### A worked example: mean nearest-neighbour distance and band gap in crystals that contain calcium

We calculated the mean nearest-neighbour distance and band gap of 10 crystals that contain calcium with SCAN, running the calculations in VASP 6.6.1. The table gathers the results.

```
crystal              mean nearest-neighbour distance (Å)  band gap (eV)
CaTiPb2O6 (P4mm)                                  2.0749          0.831
CaHI (P6_3/mmc)                                   2.6620          3.218
CaCu5 (P6/mmm)                                    2.5326          0.000
CaBr2 (fluorite)                                  3.0810          4.326
CaTiO3 (P4mm)                                     1.9943          2.526
CaZrPb2O6 (P4mm)                                  2.1495          1.238
CaPt2 (cubic Laves)                               2.8240          0.000
CaAu2Si2 (I4/mmm)                                 2.5891          0.000
Sr2CaO3 (P-3m1)                                   2.5037          3.781
CaNi2As2 (I4/mmm)                                 2.4890          0.000
```

For mean nearest-neighbour distance, the table runs from 1.9943 Å for CaTiO3 up to 3.0810 Å for CaBr2. It is worth checking whether band gap and mean nearest-neighbour distance are related. In this table they show no clear connection.